Sulfur-doped crystals that contain arsenic: calculated substitution energy and distance to the site's neighbours

Below are 12 sulfur-doped crystals that contain arsenic. Their substitution energy and distance to the site's neighbours come from PET-OMAD-S calculations carried out in UPET 0.3.1.

```
crystal,crystal structure,defect,substitution energy (eV),mean distance to neighbours (Å)
B3AsN2,P3m1,"S-doped, cell of 24 atoms",-1.56,1.900
Ga2In5As5P2,R3m,"S-doped, cell of 42 atoms",-0.49,2.593
NaMgAs,P4/nmm,"S-doped, cell of 24 atoms",-0.89,3.071
In4As3P,Pmm2,"S-doped, cell of 32 atoms",-0.60,2.649
Ga3SbAs2,P3m1,"S-doped, cell of 24 atoms",-0.82,2.476
Al3GaAs2N2,R3m,"S-doped, cell of 32 atoms",-0.32,2.421
Al2AsP,R3m,"S-doped, cell of 28 atoms",-0.55,2.449
Nb2AsP,Imm2,"S-doped, cell of 36 atoms",-0.93,2.539
Ga3Sb2As,P3m1,"S-doped, +3% biaxial strain in the (0001) plane, cell of 24 atoms",-0.45,2.539
AgAsPI,Pmm2,"S-doped, cell of 32 atoms",-0.59,2.056
Ca2AsCl,P3m1,"S-doped, cell of 36 atoms",1.18,2.748
Al2Ga2BiAs3,Pm,"S-doped, cell of 32 atoms",-0.36,2.520
```

- The distance to the site's neighbours does not follow the substitution energy in any clear way here.
- Although the substitution energy of S-doped In4As3P (−0.60 eV) is close to that of S-doped AgAsPI (−0.59 eV), their distances to the site's neighbours differ clearly: 2.649 Å against 2.056 Å.
- The highest substitution energy belongs to S-doped Ca2AsCl, at 1.18 eV. The lowest belongs to S-doped B3AsN2, at −1.56 eV.

Each defect energy is for a neutral defect, with the pure elements as the source and sink of atoms.